Table of Fermi velocity, density of states near the Fermi level and net spin moment per atom for crystals of space group P4/mmm

The table below gives the Fermi velocity, density of states near the Fermi level and net spin moment per atom of 11 crystals of space group P4/mmm. I calculated all values with LAK in VASP. The structures used here had previously been relaxed with PBE.

```
crystal  mean Fermi velocity (×10⁵ m/s)  DOS within 0.2 eV of the Fermi level (states/eV per atom)  net moment per atom (μB)
Al2CoPt                             7.6                                                      0.294                       0.2
Al2CoCu                             5.8                                                      0.347                       0.2
Fe3Co                               5.2                                                      0.355                       2.5
CoAgO2                              4.7                                                      0.402                       0.8
FeNiPt2                             4.5                                                      0.508                       1.3
CoCuHg2                             3.8                                                      0.648                       0.4
FeCo2Ni                             4.0                                                      0.650                       1.8
CoPt                                4.6                                                      0.727                       1.2
NiPt                                4.6                                                      0.824                       0.7
FeNiAu2                             3.0                                                      0.911                       1.0
NiPd                                3.4                                                      1.120                       0.6
```

Taking the 4 crystals that contain iron as a group, I obtain a mean net spin moment per atom of 1.6 μB, against 0.6 μB for all other entries. In this table, the net spin moment per atom and the Fermi velocity show no clear relation to each other.